## Calculated ionisation energy, band gap and electron affinity for films with (100) faces that contain oxygen

Take 12 films with (100) faces that contain oxygen. Their ionisation energy, band gap and electron affinity were worked out with LDA in VASP, and that is what the table shows. The starting point is a set of structures relaxed with PBEsol, a different method from the one behind these results.

```
crystal	crystal structure	film	ionisation energy (eV)	band gap (eV)	electron affinity (eV)
ZrTiO4(100)	C2/m	12.1 Å	7.701	2.992	4.7
SnO2(100)	P4_2/mnm	11.9 Å	8.346	1.436	6.9
AlGaO3(100)	C2/m	5.8 Å	7.170	3.050	4.1
MgGeO3(100)	Pnma	10.3 Å	6.686	2.065	4.6
IrWO4(100)	P-42_1m	9.2 Å	5.675	0.220	5.5
SiGeO4(100)	Pmn2_1	8.3 Å	7.200	1.037	6.2
La2AlGaO6(100)	I4/m	10.8 Å	6.512	3.238	3.3
AlNO4(100)	P2_1	3.9 Å	8.226	5.039	3.2
TiSiO4(100)	Pmn2_1	8.4 Å	6.542	2.167	4.4
ZrO2(100)	Pca2_1	5.3 Å	7.662	3.659	4.0
BaCaZr2O6(100)	Imm2	11.7 Å	5.812	3.780	2.0
GeO2(100)	rutile	4.4 Å	8.893	2.468	6.4
```

If you sort by electron affinity, the band gaps tend to drop as you go, so a larger electron affinity mostly goes with a smaller band gap. Compare ZrTiO4(100) with TiSiO4(100). The electron affinity is larger for ZrTiO4(100) (4.7 eV against 4.4 eV), but the band gap of ZrTiO4(100) is larger (2.992 eV against 2.167 eV).